The shear modulus and longitudinal speed of sound given below for 6 crystals of three elements were obtained from PET-OMAD-S calculations performed with UPET.

| crystal | structure | shear modulus (GPa) | longitudinal speed of sound (km/s) |
|---|---|---|---|
| ZrNbB4 | P6/mmm | 198.6 | 8.638 |
| ZrVSi2 | Pmmm | 58.7 | 6.326 |
| BaZn2Si2 | I4/mmm | 45.0 | 4.819 |
| Zr4CuAg | C2/m | 34.6 | 4.493 |
| PdPtS2 | Pmm2 | 21.6 | 4.180 |
| Zn3Cu5Au4 | P321 | 31.3 | 3.865 |

The longitudinal speed of sound ranges from 3.865 km/s for Zn3Cu5Au4 to 8.638 km/s for ZrNbB4. The shear modulus and the longitudinal speed of sound are positively correlated in this set, in that a higher shear modulus usually goes together with a higher longitudinal speed of sound. The trend does not hold for Zn3Cu5Au4 and PdPtS2. The shear modulus is higher for Zn3Cu5Au4 (31.3 GPa) than for PdPtS2 (21.6 GPa), but the longitudinal speed of sound of Zn3Cu5Au4, 3.865 km/s, is lower than the 4.180 km/s of PdPtS2. A mean longitudinal speed of sound of 6.486 km/s is found for the 3 crystals that contain zirconium, and a mean of 4.288 km/s for all others.